Density of states near the Fermi level and mean nearest-neighbour distance for a set of crystals that contain niobium

For 7 crystals that contain niobium, the density of states near the Fermi level and mean nearest-neighbour distance were calculated with VASP at the r2SCAN+rVV10 level and are given in the table.

<table>
<tr><th>crystal</th><th>structure</th><th>DOS within 0.2 eV of the Fermi level (states/eV per atom)</th><th>mean nearest-neighbour distance (Å)</th></tr>
<tr><td>NbTeS</td><td>P-6m2</td><td>1.11</td><td>2.653</td></tr>
<tr><td>NbCo2Ru</td><td>P4/mmm</td><td>0.93</td><td>2.618</td></tr>
<tr><td>Nb3Cu</td><td>Cmmm</td><td>0.79</td><td>2.709</td></tr>
<tr><td>NbMoS4</td><td>P-6m2</td><td>0.42</td><td>2.444</td></tr>
<tr><td>TiTa2NbN4</td><td>P2/m</td><td>0.42</td><td>2.166</td></tr>
<tr><td>Hf2NbNiSi4</td><td>Pm</td><td>0.40</td><td>2.453</td></tr>
<tr><td>NbC</td><td>rock salt</td><td>0.36</td><td>2.251</td></tr>
</table>

The highest density of states near the Fermi level in the table is that of NbTeS, 1.11 states/eV per atom, and the lowest is that of NbC, 0.36 states/eV per atom. There is a tendency for the mean nearest-neighbour distance to be larger in crystals whose density of states near the Fermi level is higher. One exception is TiTa2NbN4. Its density of states near the Fermi level is higher than that of Hf2NbNiSi4 (0.42 states/eV per atom against 0.40 states/eV per atom), but its mean nearest-neighbour distance, 2.166 Å, is smaller than that of Hf2NbNiSi4, 2.453 Å.